The data set covers 9 crystals of space group P6_3/m. For each of them the table gives the lattice parameter c and formation energy, calculated with SevenNet-l3i5 in SevenNet.

| crystal | c (Å) | formation energy (eV/atom) |
|---|---|---|
| Nb3S4 | 3.40 | -1.1105 |
| Ti3Se4 | 3.57 | -1.2351 |
| Si3N4 | 2.93 | -1.1366 |
| Ge3N4 | 3.11 | -0.0942 |
| Ta3S4 | 3.32 | -1.0521 |
| TlMo3Te3 | 4.62 | -0.3263 |
| Sn3N4 | 3.49 | 0.2610 |
| Nb3Te4 | 3.67 | -0.4727 |
| Sb3S4 | 3.99 | -0.1120 |

I could not find a clear link between the formation energy and the lattice parameter c in these data.